The table below lists the lattice parameter c and density of 14 crystals of space group Pmn2_1 that contain tin, as calculated with r2SCAN in the unnamed plane-wave code. Unlike the other columns, the mean atomic mass derives from the chemical formula alone.

<table>
<tr><th>crystal</th><th>c (Å)</th><th>mean atomic mass (u)</th><th>density (g/cm³)</th></tr>
<tr><td>Li2CdSnS4</td><td>6.537</td><td>46.7</td><td>3.393</td></tr>
<tr><td>Si2SnC</td><td>5.241</td><td>46.7</td><td>4.346</td></tr>
<tr><td>ZnAg2SnS4</td><td>6.642</td><td>66.0</td><td>4.772</td></tr>
<tr><td>SiGe2Sn</td><td>5.825</td><td>73.0</td><td>4.904</td></tr>
<tr><td>Ge7Sn</td><td>7.075</td><td>78.4</td><td>5.351</td></tr>
<tr><td>VSnO4</td><td>4.908</td><td>38.9</td><td>5.364</td></tr>
<tr><td>Ge3Sn</td><td>7.209</td><td>84.1</td><td>5.434</td></tr>
<tr><td>Cu2HgSnS4</td><td>6.450</td><td>71.8</td><td>5.592</td></tr>
<tr><td>GeSn2C</td><td>5.521</td><td>80.5</td><td>6.184</td></tr>
<tr><td>NiRuSiSn</td><td>5.483</td><td>76.6</td><td>8.169</td></tr>
<tr><td>AuSnSb</td><td>6.766</td><td>145.8</td><td>9.379</td></tr>
<tr><td>CuAg2Sn</td><td>5.950</td><td>99.5</td><td>9.559</td></tr>
<tr><td>NiAg2Sn</td><td>5.982</td><td>98.3</td><td>9.863</td></tr>
<tr><td>PtSnSb</td><td>6.726</td><td>145.2</td><td>10.238</td></tr>
</table>

The highest density in the table belongs to PtSnSb (10.238 g/cm³). The lowest belongs to Li2CdSnS4 (3.393 g/cm³). In general, crystals with a higher density also have a higher mean atomic mass, although the relation is not strict. This does not hold for VSnO4 and ZnAg2SnS4. The density is 5.364 g/cm³ for VSnO4 and 4.772 g/cm³ for ZnAg2SnS4, whereas the mean atomic mass is 38.9 u for VSnO4 and 66.0 u for ZnAg2SnS4, so that the mean atomic mass of VSnO4 is lower. Although the atoms of ZnAg2SnS4 are heavier, its density is lower than that of VSnO4. This follows from the larger volume per atom: 23.0 Å³ for ZnAg2SnS4 and 12.1 Å³ for VSnO4. A mean density of 4.586 g/cm³ is obtained for the 3 crystals that contain sulfur, against 7.163 g/cm³ for all others.